A table of volume per atom and formation energy for crystals that contain platinum

Calculated values of volume per atom and formation energy for 19 crystals that contain platinum are collected in the table. All calculations used PBEsol and were run in VASP.

```
crystal               volume per atom (Å³)  formation energy (eV/atom)
LaPtSn (P-62m)                      23.143                      -1.099
In3Pt3Sn2 (Pm)                      20.491                      -0.346
LaYPt4Si4 (Cmmm)                    17.834                      -1.080
PtGe4 (P4/nbm)                      17.600                      -0.151
ZnCd2Pt (P4/mmm)                    17.215                      -0.124
CuAuPt4Sn2 (Amm2)                   16.136                      -0.261
Zn3Pt3Ge2 (Pm)                      15.604                      -0.337
PtIrMo6 (Pm-3)                      15.175                      -0.106
Ni2Pt2SiGe3 (Pm)                    14.393                      -0.496
AlCuPt2 (P3m1)                      14.002                      -0.326
Y2Fe2Ni6CuPt (P-6m2)                13.901                      -0.279
Al4CuPt2Ir (Cmmm)                   13.758                      -0.764
NiPtRu2 (P-6m2)                     13.158                       0.158
Fe3CoPt3 (Cm)                       13.030                      -0.098
VNiPt (Imm2)                        12.649                      -0.460
Fe2Ni3Pt3 (Pmmm)                    12.574                      -0.166
NiPtSi (P6_3/mmc)                   12.395                      -0.536
Fe5Pt (P-3m1)                       12.251                       0.117
CrPtO2 (R-3m)                       10.993                      -1.363
```

The formation energy and the volume per atom show no clear relation in this table. LaPtSn and LaYPt4Si4 are almost alike in formation energy, at -1.099 eV/atom and -1.080 eV/atom, while their values of volume per atom, 23.143 Å³ and 17.834 Å³, are well apart. NiPtRu2 has the highest formation energy in the table, at 0.158 eV/atom, and CrPtO2 the lowest, at -1.363 eV/atom.